Listed below are 8 crystals that contain titanium, each with its volume per atom and net spin moment per atom as calculated with r2SCAN in GPAW.

```
crystal             volume per atom (Å³)  net moment per atom (μB)
Ti2CrN3 (P-3m1)                    9.348                      0.43
MgTi2O4 (spinel)                  10.850                      0.27
HfTiTaO6 (Imm2)                   10.198                      0.11
TiMn2Ga5 (I4/mmm)                 14.562                      0.72
TiAl3Co3W (R-3m)                  13.511                      0.57
YTiAl2O6 (R3)                     10.322                      0.10
Sr2TiRuO6 (P4/mmm)                12.064                      0.20
TiBr2 (fluorite)                  24.918                      0.67
```

The net spin moment per atom ranges from 0.10 μB for YTiAl2O6 to 0.72 μB for TiMn2Ga5. Crystals with a larger net spin moment per atom mostly have a larger volume per atom as well. One exception is Ti2CrN3: its net spin moment per atom is larger than that of YTiAl2O6 (0.43 μB against 0.10 μB), yet its volume per atom, 9.348 Å³, is smaller than that of YTiAl2O6, 10.322 Å³.